### Data brief: substitution energy, maximum gap near the Fermi level, change in volume per atom and distance to the site's neighbours of tin-doped crystals

The table lists substitution energy, maximum gap near the Fermi level, change in volume per atom and distance to the site's neighbours for 6 tin-doped crystals. All values were calculated with LDA in GPAW 26.7.0.

| crystal | crystal structure | defect | substitution energy (eV) | max. gap near the Fermi level (eV) | change in volume (%) | mean distance to neighbours (Å) |
|---|---|---|---|---|---|---|
| SiC | zinc blende | Sn-doped, cell of 54 atoms | 2.882 | 1.3 | 1.66 | 2.0647 |
| MgZn2S3 | P3m1 | Sn-doped, +1% biaxial strain in the (0001) plane, cell of 24 atoms | 2.035 | 1.0 | 3.21 | 2.6968 |
| Al4AsP3 | Amm2 | Sn-doped, cell of 32 atoms | 1.833 | 1.2 | 1.13 | 2.5452 |
| GaP | R3m | Sn-doped, +1.6% biaxial strain in the (111) plane, cell of 32 atoms | 1.415 | 0.7 | −0.04 | 2.5252 |
| Si7Ge | P-43m | Sn-doped, cell of 32 atoms | 0.467 | 0.2 | 1.39 | 2.5166 |
| SiGe | P3m1 | Sn-doped, cell of 36 atoms | 0.401 | 0.2 | 1.28 | 2.5261 |

A mean maximum gap near the Fermi level of 0.6 eV holds for the 3 crystals that contain silicon. The remaining ones average 1.0 eV. Sorting by substitution energy roughly sorts by maximum gap near the Fermi level too. The crystals with a higher substitution energy mostly show a larger maximum gap near the Fermi level. The trend fails for Sn-doped MgZn2S3 and Sn-doped Al4AsP3. By substitution energy, Sn-doped MgZn2S3 is ahead: 2.035 eV against 1.833 eV. By maximum gap near the Fermi level, the result is smaller for Sn-doped MgZn2S3: 1.0 eV against 1.2 eV.